Calculated values (SevenNet-0, SevenNet) of the mean nearest-neighbour distance and surface energy are listed for 9 films with (111) faces.

```
crystal     crystal structure    film  mean nearest-neighbour distance (Å)  surface energy (J/m²)
CeB6(111)               Pm-3m   7.1 Å                                1.785                   1.46
LaIn3(111)         Cu3Au type  11.1 Å                                3.289                   0.54
LaPb3(111)         Cu3Au type  11.5 Å                                3.282                   0.38
LaPd3(111)         Cu3Au type   4.8 Å                                2.904                   0.94
Fe3Si(111)         Cu3Au type   8.3 Å                                2.471                   1.47
In2Pt(111)       antifluorite   7.5 Å                                2.790                   0.53
SrCa3(111)         Cu3Au type   6.4 Å                                3.866                   0.19
NiMo3(111)         Cu3Au type   6.6 Å                                2.645                   2.42
TaCo3(111)         Cu3Au type   4.1 Å                                2.492                   1.97
```

Mean nearest-neighbour distance and surface energy mostly run opposite: a larger mean nearest-neighbour distance usually means a lower surface energy. This does not hold for NiMo3(111) and CeB6(111). The mean nearest-neighbour distance of NiMo3(111), 2.645 Å, exceeds the 1.785 Å of CeB6(111), but the surface energy of NiMo3(111) is higher: 2.42 J/m² against 1.46 J/m². For the 3 crystals that contain lanthanum, the surface energy averages 0.62 J/m². For the remaining crystals it averages 1.34 J/m². Surface energy: maximum 2.42 J/m² (NiMo3(111)), minimum 0.19 J/m² (SrCa3(111)).